The table below lists the effective electron mass, effective hole mass and band gap of 8 crystals of four elements, calculated with rev-vdW-DF2 in VASP. All calculations start from structures previously relaxed with r2SCAN. Unlike the other columns, the mean atomic mass comes from the formula alone, not from the calculations.

| crystal | structure | electron mass (mₑ) | hole mass (mₑ) | band gap (eV) | mean atomic mass (u) |
|---|---|---|---|---|---|
| AlGa3InN5 | R3m | 0.15 | 0.495 | 0.795 | 42.1 |
| Lu2ScAlO6 | C2/m | 0.57 | 1.235 | 3.873 | 51.8 |
| MgZn5Te5S | P3m1 | 0.14 | 0.246 | 0.553 | 85.1 |
| AlGa3InP5 | R3m | 0.12 | 0.275 | 1.010 | 50.6 |
| Zn2CdHgS4 | R3m | 0.09 | 0.279 | 0.544 | 71.5 |
| Al2CuAsSe2 | I-4m2 | 0.14 | 0.329 | 0.732 | 58.4 |
| SrCaTi2O6 | I4mm | 0.60 | 1.240 | 1.922 | 31.9 |
| CsAg2BrCl2 | Cmcm | 0.40 | 1.459 | 2.092 | 83.2 |

CsAg2BrCl2 has the largest effective hole mass in the set, at 1.459 mₑ, while the smallest effective hole mass belongs to MgZn5Te5S, at 0.246 mₑ. Sorting the table by effective hole mass shows the effective electron mass mostly increasing along with it. The trend has exceptions. Zn2CdHgS4 has a larger effective hole mass than MgZn5Te5S (0.279 mₑ against 0.246 mₑ), yet its effective electron mass, 0.09 mₑ, is smaller than that of MgZn5Te5S, 0.14 mₑ.